Calculated mean nearest-neighbour distance, effective electron mass and density of crystals of four elements

Using GPAW 26.7.0 at the PBEsol level, we obtain the mean nearest-neighbour distance, effective electron mass and density of 15 crystals of four elements, listed in the table.

| crystal | mean nearest-neighbour distance (Å) | electron mass (mₑ) | density (g/cm³) |
|---|---|---|---|
| SiSnSe2S2 (P1) | 2.235 | 0.33 | 3.87 |
| Lu2HfSiO7 (Cm) | 1.852 | 0.44 | 7.19 |
| Zr2CdHgS6 (R32) | 2.484 | 0.39 | 5.19 |
| KLaSn2O6 (I-42m) | 2.161 | 0.32 | 6.45 |
| Ca6P3Br2Cl (P31m) | 2.808 | 0.76 | 2.53 |
| Sr3ZrTi2O9 (P-3m1) | 2.119 | 0.58 | 5.24 |
| RbMgHBr2 (Pmmm) | 2.557 | 0.36 | 3.75 |
| Sc2AlGaAs4 (Amm2) | 2.515 | 0.39 | 3.97 |
| LaAl2BiO6 (Fm-3m) | 2.042 | 0.24 | 7.71 |
| Ba2HfPbO6 (Fm-3m) | 2.258 | 0.32 | 8.38 |
| KYSn2O6 (Fm-3m) | 2.174 | 0.22 | 5.92 |
| KNa4AgSb2 (R-3m) | 3.025 | 0.50 | 3.45 |
| Ba2SrTeO6 (R-3) | 2.143 | 0.46 | 6.20 |
| HfSi2GeO8 (Imm2) | 1.814 | 0.37 | 6.31 |
| Na2Li2SeS (R3m) | 2.687 | 0.29 | 2.27 |

The table shows a tendency for the density to decrease as the mean nearest-neighbour distance increases. Ba2HfPbO6 departs from this tendency. Its mean nearest-neighbour distance is larger than that of Sr3ZrTi2O9 (2.258 Å against 2.119 Å), but its density is higher (8.38 g/cm³ against 5.24 g/cm³). The density is highest for Ba2HfPbO6, at 8.38 g/cm³, and lowest for Na2Li2SeS, at 2.27 g/cm³.